**Band gaps of crystals of 5 elements**

For 9 crystals of 5 elements, the band gaps were calculated with HSE06@PBE, using GPAW. The results are gathered in the table below. These calculations start from structures that had been relaxed with r2SCAN, not with the method used for the values themselves. The mean atomic mass follows from the formula alone, so it is not among the calculated results.

```
crystal	structure	mean atomic mass (u)	band gap (eV)
KBe2BCl2O3	R32	21	7.1
BaSr2Si6N2O12	P-3	30	6.4
MgCdSiGeO6	R3	33	4.5
KSrZrNbO6	F-43m	41	4.2
NaZnCO3F	P-6m2	24	3.9
CdAgHCO3	P-6m2	40	3.0
Cd2Bi2S4IBr	Cm	98	2.5
Mg2Zn3CdTe2Se4	Cm	77	1.5
Al3GaSbAs2P	Pm	57	1.4
```

Of all the crystals listed, KBe2BCl2O3 has the largest band gap, at 7.1 eV. The smallest band gap belongs to Al3GaSbAs2P, at 1.4 eV. Crystals with a higher mean atomic mass tend to have a smaller band gap. We should not read too much into this tendency. For MgCdSiGeO6 the mean atomic mass is 33 u and for NaZnCO3F it is 24 u, so MgCdSiGeO6 has the higher mean atomic mass. Its band gap, however, is larger, at 4.5 eV against 3.9 eV. The same kind of exception appears for Cd2Bi2S4IBr and Al3GaSbAs2P. Although the mean atomic mass of Cd2Bi2S4IBr (98 u) is higher than that of Al3GaSbAs2P (57 u), the band gap of Cd2Bi2S4IBr (2.5 eV) is larger than that of Al3GaSbAs2P (1.4 eV). Calculations of this kind do not tell us whether all of these crystals can actually be made, and some of them exist only on paper.